The bulk modulus, elastic constant C44, band gap and transverse speed of sound of crystals of space group Fm-3m

Each of the 19 crystals of space group Fm-3m below appears with its bulk modulus, elastic constant C44, band gap and transverse speed of sound. The values come from calculations with PBE in SIESTA.

```
crystal	bulk modulus (GPa)	C44 (GPa)	band gap (eV)	transverse speed of sound (km/s)
NaAsF6	24.1	2.1	4.376	1.72
Cs2InBiBr6	20.1	2.8	0.565	1.28
Cs2MoCl6	11.7	6.8	0.000	1.25
NaPF6	31.4	7.8	6.821	2.47
Rb2MnF6	18.0	8.0	2.672	1.47
FeCu2H6	111.7	10.5	0.000	1.47
ZrVCl6	44.6	12.6	0.664	3.00
ZrNbCl6	56.4	12.9	0.000	3.05
ZrTaCl6	58.1	13.5	0.000	2.77
Cs2NaGaF6	36.7	22.9	5.669	2.05
Ba2LaNbO6	123.2	24.6	2.965	2.68
Li3In	24.3	29.2	0.000	2.29
Na2LiAlF6	57.4	38.2	6.572	3.51
K2LiAlF6	49.5	40.3	7.445	3.09
Ta3Nb	196.7	62.5	0.000	2.01
Ba2YNbO6	136.6	68.0	2.889	3.67
Ba2LuNbO6	137.1	76.5	2.913	3.50
BaSrHf2O6	158.4	89.4	3.573	3.63
NbW3	271.7	102.7	0.000	2.70
```

- NaAsF6 has the lowest elastic constant C44 of the set and NbW3 the highest, with 2.1 GPa and 102.7 GPa.
- A higher elastic constant C44 usually goes with a higher bulk modulus, although the trend is not strict.
- Compare Li3In with FeCu2H6: the elastic constant C44 of Li3In, 29.2 GPa, exceeds that of FeCu2H6, 10.5 GPa, yet the bulk modulus of Li3In, 24.3 GPa, is lower than the 111.7 GPa of FeCu2H6.
- The comparison of K2LiAlF6 with ZrTaCl6 gives a further counterexample. Here K2LiAlF6 has the higher elastic constant C44 (40.3 GPa against 13.5 GPa), and its bulk modulus nonetheless is lower (49.5 GPa against 58.1 GPa).
- Replacing one element by the next in its group raises the elastic constant C44 each time: ZrVCl6 12.6 GPa, ZrNbCl6 12.9 GPa, ZrTaCl6 13.5 GPa.